Entries: 7 films that contain magnesium. Columns: ionisation energy and band gap, as calculated with PBE0@PBE in GPAW 26.7.0. The crystal structures had been relaxed with PBE before these calculations.

```json
[
  {"crystal": "MgZnSeS(11-20)", "crystal structure": "P3m1", "film": "10.1 Å", "ionisation energy (eV)": 7.1, "band gap (eV)": 4.147},
  {"crystal": "MgF2(001)", "crystal structure": "rutile", "film": "10.8 Å", "ionisation energy (eV)": 10.1, "band gap (eV)": 8.946},
  {"crystal": "MgPbSeS(11-20)", "crystal structure": "R3m", "film": "8.1 Å", "ionisation energy (eV)": 6.1, "band gap (eV)": 3.325},
  {"crystal": "MgZnSe2(10-10)", "crystal structure": "P6_3mc", "film": "7.2 Å", "ionisation energy (eV)": 6.9, "band gap (eV)": 3.489},
  {"crystal": "SrMgF4(010)", "crystal structure": "Cmc2_1", "film": "7.4 Å", "ionisation energy (eV)": 10.3, "band gap (eV)": 9.208},
  {"crystal": "MgCdTe2(11-20)", "crystal structure": "R3m", "film": "13.9 Å", "ionisation energy (eV)": 6.4, "band gap (eV)": 3.030},
  {"crystal": "MgTe(10-10)", "crystal structure": "P6_3mc", "film": "8.0 Å", "ionisation energy (eV)": 6.5, "band gap (eV)": 3.445}
]
```

Where the ionisation energy is higher, the band gap is larger in most cases. MgCdTe2(11-20) and MgPbSeS(11-20) run against this: MgCdTe2(11-20) has the higher ionisation energy (6.4 eV against 6.1 eV), yet its band gap is smaller, 3.030 eV against 3.325 eV. The band gap ranges from 3.030 eV for MgCdTe2(11-20) to 9.208 eV for SrMgF4(010). The mean band gap is 3.654 eV among the 3 crystals that contain selenium and 6.157 eV among the rest.